The table summarizes the net spin moment per atom and volume per atom computed for 20 crystals that contain europium, using the PBE+U method as implemented in VASP. The mean atomic mass column is determined by the formula of each crystal, not by the calculations.

\begin{tabular}{lrrrr}
\hline
crystal & structure & net moment per atom (μB) & volume per atom (Å³) & mean atomic mass (u) \\
\hline
Eu2MgRu2 & P4/mbm & 3.1 & 24.11 & 106 \\
LiEu2Ge2 & P4/mbm & 2.9 & 27.30 & 91 \\
EuYPt & Pnma & 2.5 & 27.82 & 145 \\
Eu3Pd4As4 & Pmmm & 1.9 & 21.79 & 107 \\
Eu3Zn7Ir4 & Immm & 1.5 & 20.37 & 120 \\
Eu3Au8Sn4 & P6\_3mc & 1.4 & 23.73 & 167 \\
EuPd2As2 & P4/mmm & 1.4 & 20.35 & 103 \\
Eu2CoAu8 & P4/mmm & 1.1 & 22.53 & 176 \\
BaEuSnS4 & P2\_1/c & 1.0 & 28.24 & 77 \\
EuHgSnSe4 & Ama2 & 1.0 & 30.45 & 112 \\
SrEuMg5Si3 & P4mm & 0.7 & 23.91 & 45 \\
Li12EuZn & Fm-3c & 0.5 & 21.99 & 21 \\
EuZnGa3 & Pm-3m & 0.5 & 20.66 & 85 \\
EuOs4Pb12 & Im-3 & 0.4 & 28.98 & 200 \\
EuCo4Rh4Ir4 & I4/mmm & 0.3 & 15.33 & 121 \\
Eu2Al3Au6 & R-3c & 0.0 & 20.91 & 142 \\
EuZnSe2 & Pnma & 0.0 & 26.34 & 94 \\
EuPd2Bi2 & P4/nmm & 0.0 & 26.02 & 157 \\
Eu3Mg3Sb4 & I-43d & 0.0 & 29.86 & 102 \\
Ca2Eu2In3Ge4 & C2/m & 0.0 & 25.94 & 93 \\
\hline
\end{tabular}

No clear relation between volume per atom and net spin moment per atom is apparent in this set. Similar volumes per atom are obtained for Eu2MgRu2 and Eu3Au8Sn4 (24.11 Å³ against 23.73 Å³), whereas their net spin moments per atom are clearly distinct (3.1 μB against 1.4 μB).